The table below gives the ionisation energy and minimum direct gap of 14 films with (11-20) faces, all calculated with rSCAN in VASP 6.6.1. Structure relaxation was done earlier, with PBEsol.

| crystal | crystal structure | film | ionisation energy (eV) | minimum direct gap (eV) |
|---|---|---|---|---|
| Sc2Ga5In3N10(11-20) | – | 8 Å, Sc at the surface | 4.562 | 1.71 |
| TlBiS2(11-20) | R-3m | 4.1 Å | 5.212 | 2.34 |
| Al2PN(11-20) | R3m | 8.6 Å | 5.223 | 1.33 |
| GaAlN2(11-20) | R-3m | 7.3 Å | 4.835 | 0.18 |
| HgS(11-20) | wurtzite | 4.2 Å | 5.885 | 1.76 |
| CsLuS2(11-20) | P6_3/mmc | 9.9 Å | 4.182 | 2.52 |
| Al2AsP(11-20) | R3m | 11.8 Å | 5.830 | 1.78 |
| Ga3In2P5(11-20) | R3m | 7.9 Å | 5.607 | 1.94 |
| CaPbS2(11-20) | R-3m | 8.1 Å | 4.642 | 2.21 |
| ZnHgSeS(11-20) | P3m1 | 4.0 Å | 6.025 | 2.20 |
| In2CS(11-20) | P3m1 | 7.6 Å | 5.119 | 0.78 |
| Ge2SnTe2Se(11-20) | P3m1 | 8.4 Å | 4.835 | 0.84 |
| B2SbAs(11-20) | R3m | 8.9 Å | 5.082 | 0.74 |
| CdHgSeS(11-20) | – | 8 Å, Se at the surface | 6.045 | 1.65 |

I see no clear link between the ionisation energy and the minimum direct gap here.